Below are the effective electron mass and formation energy of 18 crystals of 5 elements. We calculated them with r2SCAN, using the unnamed plane-wave code.

```
crystal	structure	electron mass (mₑ)	formation energy (eV/atom)
BaScBO3F2	P-62c	2.036	-3.57
Ba3Sr2Ta2Nb2O15	P3m1	0.845	-3.26
Sr4Zr2HfTiO12	P4/m	0.808	-3.56
Ba2SrCaTi4O12	I4/mmm	0.620	-3.41
BaSrZrHfO6	P2/m	0.536	-3.61
YSc3AlGaN6	C2	0.428	-1.56
Ac4AsPH4Br2	C2/m	0.382	-1.48
ZrSiGeSnO8	Imm2	0.343	-2.43
ZrHf2SnPb4O12	Amm2	0.329	-2.45
ScZn2Al2InO8	C2/m	0.327	-2.62
BaLiBiTeO6	F-43m	0.317	-1.76
SnH5CI3N2	Amm2	0.258	-0.43
Al5Ga2InSb4As4	P1	0.217	-0.19
ZnBe2CdTe2Se2	Cm	0.185	-0.63
GaCd2AgSe2S2	Fmm2	0.130	-0.69
Na4Ag3AuTe2Se2	Fmm2	0.091	-0.65
ZnCd4HgSe5S	P1	0.088	-0.69
Cd2SiGeAs3P	P1	0.071	-0.19
```

On the whole, a crystal with a larger effective electron mass has a lower formation energy. This is a tendency, not a law. YSc3AlGaN6 and ScZn2Al2InO8 break the pattern. With 0.428 mₑ against 0.327 mₑ, YSc3AlGaN6 has the larger effective electron mass. Its formation energy of −1.56 eV/atom is higher than the −2.62 eV/atom of ScZn2Al2InO8. Al5Ga2InSb4As4 and ZnCd4HgSe5S also break the pattern. Al5Ga2InSb4As4 has the larger effective electron mass, at 0.217 mₑ against 0.088 mₑ. Yet its formation energy is higher: −0.19 eV/atom against −0.69 eV/atom. The largest effective electron mass belongs to BaScBO3F2, with 2.036 mₑ. The smallest effective electron mass belongs to Cd2SiGeAs3P, with 0.071 mₑ.